The band gap, volume per atom and density in this table were calculated for 8 crystals of three elements with PBEsol. The calculations were run in VASP. The column for mean atomic mass needs no calculation, since it follows from the chemical formula.

```
crystal            band gap (eV)  mean atomic mass (u)  volume per atom (Å³)  density (g/cm³)
Fe2CoPt5 (I4/mmm)            0.0                 143.3                  13.8           17.243
Ta10SiGe5 (Fmm2)             0.0                 137.5                  16.2           14.116
MgNiCu (P3m1)                0.0                  48.8                  13.1            6.202
ZnAgF3 (Pnma)                1.3                  46.0                  12.4            6.172
PbSe2O5 (P2_1/c)             3.0                  55.6                  15.4            5.995
Zn2SeS (I-42d)               1.6                  60.4                  20.8            4.836
AgBS2 (R3m)                  0.4                  45.7                  15.9            4.771
MgCdF4 (Cmmm)                4.1                  35.5                  13.1            4.492
```

In general, the band gap tends to be smaller where the density is higher, though not in every case. Not every pair follows the pattern. For PbSe2O5 and AgBS2, the densities are 5.995 g/cm³ and 4.771 g/cm³, so PbSe2O5 has the higher density, yet the band gaps are 3.0 eV and 0.4 eV, and the band gap of PbSe2O5 is the larger one. It is common for PBEsol to give band gaps that are smaller than measured ones.